Crystals of space group P3m1: effective electron mass and band gap

We calculated the effective electron mass and band gap of 17 crystals of space group P3m1. The method was PBE, and the program was PySCF. The mean atomic mass is given for reference. It is obtained from the formula, not from the calculations.

```
crystal    electron mass (mₑ)  mean atomic mass (u)  band gap (eV)
Zn3CdTe4                0.073                   102          0.825
LiAuCl2                 0.347                    69          1.217
AlIn2AsP2               0.052                    66          0.427
ScBiO3                  0.283                    60          1.194
Zn3CdS4                 0.153                    55          1.481
LuScO3                  1.032                    54          3.523
GdScO3                  0.961                    50          3.459
Si7Ge5                  0.296                    47          0.496
LiAgCl2                 0.413                    46          2.317
Si3PbC4                 0.338                    42          0.496
ScInO3                  0.331                    42          1.983
Al2GaInN4               0.190                    37          1.212
YScO3                   0.977                    36          3.569
Al3AsP2                 0.327                    36          1.431
YAl2GaN4                0.247                    34          2.100
ScAl2GaN4               0.993                    28          2.923
AlInB2N4                0.391                    27          0.675
```

The effective electron mass of LuScO3 is the largest in this set, at 1.032 mₑ. At the other end, AlIn2AsP2 has an effective electron mass of 0.052 mₑ. The effective electron mass generally increases with the band gap. This holds for most, though not necessarily all, of the crystals. An example against the trend is Zn3CdS4. Its band gap of 1.481 eV exceeds the 0.496 eV of Si3PbC4. Its effective electron mass of 0.153 mₑ is nonetheless smaller than that of Si3PbC4, which is 0.338 mₑ. YAl2GaN4 and AlInB2N4 form another exception. The band gap of YAl2GaN4 (2.100 eV) is larger than that of AlInB2N4 (0.675 eV). The effective electron mass of YAl2GaN4 (0.247 mₑ) is, however, smaller than that of AlInB2N4 (0.391 mₑ). Band gaps calculated with PBE are usually smaller than measured ones.